**Maximum atomic spin moment and maximum gap near the Fermi level of point defects in crystals that contain potassium**

In this section I turn to 6 point defects in crystals that contain potassium. Their maximum atomic spin moment and maximum gap near the Fermi level, as listed below, come from calculations with r2SCAN that I carried out in the unnamed code. The atomic positions and cell shapes are those obtained by an earlier relaxation with PBE.

| crystal | crystal structure | defect | max. spin moment of an atom (μB) | max. gap near the Fermi level (eV) |
|---|---|---|---|---|
| KCrP2S7 | C2 | 4.76% As | 2.7 | 1.310 |
| KBa3Ru2O9 | P6_3/mmc | O vacancy (6-fold site), cell of 29 atoms | 1.3 | 0.214 |
| KNaH2S2 | Pm | H vacancy (site 2 of 2), cell of 35 atoms | 0.7 | 2.772 |
| KLaTi2O6 | P4/mmm | Ti vacancy, cell of 39 atoms | 0.6 | 2.056 |
| CsKPdBr4 | Pmmm | Pd vacancy, cell of 27 atoms | 0.4 | 2.050 |
| KBiTe2 | R-3m | As-doped, −0.8% biaxial strain in the (0001) plane, cell of 28 atoms | 0.2 | 1.296 |

The maximum gap near the Fermi level ranges from 0.214 eV for the O vacancy in KBa3Ru2O9 to 2.772 eV for the H vacancy in KNaH2S2. I have looked for a pattern linking maximum atomic spin moment and maximum gap near the Fermi level in these data and found none that is clear.